Using MS-B86bl as implemented in VASP, the density, mean nearest-neighbour distance and density of states near the Fermi level were computed for 6 crystals that contain ruthenium. The table summarizes these values. The mean atomic mass is derived from the composition given by the formula, not from any calculation.

| crystal | structure | density (g/cm³) | mean nearest-neighbour distance (Å) | DOS within 0.2 eV of the Fermi level (states/eV per atom) | mean atomic mass (u) |
|---|---|---|---|---|---|
| PtRu3 | Cu3Au type | 15.013 | 2.6910 | 0.939 | 124.57 |
| TaAlCoRu | P4mm | 11.082 | 2.5965 | 0.551 | 91.98 |
| VRu3 | Cu3Au type | 10.932 | 2.6693 | 1.133 | 88.54 |
| BaRuO3 | cubic perovskite | 7.221 | 2.1865 | 0.319 | 57.28 |
| Ti2RuSi2 | P4/mbm | 5.754 | 2.4586 | 0.564 | 50.59 |
| RuO2 | rutile | 6.958 | 1.9459 | 0.492 | 44.36 |

As a rule, though not without exceptions, the crystals whose mean nearest-neighbour distance is larger are also those whose density of states near the Fermi level is higher. A case that does not fit is that of PtRu3 and VRu3. The mean nearest-neighbour distance is 2.6910 Å for PtRu3 and 2.6693 Å for VRu3, and the density of states near the Fermi level is 0.939 states/eV per atom and 1.133 states/eV per atom, so the crystal with the larger mean nearest-neighbour distance here has the lower density of states near the Fermi level. Among the crystals in the table, VRu3 has the highest density of states near the Fermi level, at 1.133 states/eV per atom, and BaRuO3 the lowest, at 0.319 states/eV per atom.